We worked through 8 crystals of space group P4/mmm in UPET 0.3.1, computing the Debye temperature, elastic constant C33, bulk modulus and Poisson's ratio of each with PET-OMAD-S, and the results went into the table below.

\begin{tabular}{lrrrr}
\hline
crystal & elastic Debye temperature (K) & C33 (GPa) & bulk modulus (GPa) & Poisson's ratio \\
\hline
CuRe & 283.63 & 321 & 257 & 0.388 \\
NbCo2Rh & 515.66 & 347 & 227 & 0.250 \\
HfSF2 & 368.54 & 350 & 100 & 0.299 \\
CaMg2BiN & 388.15 & 140 & 71 & 0.194 \\
MgCdTeSe & 254.54 & 111 & 61 & 0.294 \\
GeSnTeSe & 219.74 & 149 & 55 & 0.308 \\
Li2MgBi & 283.32 & 55 & 31 & 0.150 \\
CsBi & 152.46 & 56 & 22 & 0.181 \\
\hline
\end{tabular}

When we lined up Poisson's ratio against elastic constant C33, the crystals with a higher Poisson's ratio mostly had a higher elastic constant C33 too, though not in every case. CuRe and HfSF2 were among the cases that broke the trend. With 0.388, CuRe had a Poisson's ratio that was higher than the 0.299 of HfSF2, and still its elastic constant C33 of 321 GPa was lower than the 350 GPa of HfSF2. The 3 crystals that contain bismuth had a mean Poisson's ratio of 0.175, compared with 0.308 for the others. Looking down the Poisson's ratio column, CuRe came out on top with 0.388, while Li2MgBi was at the other end with 0.150.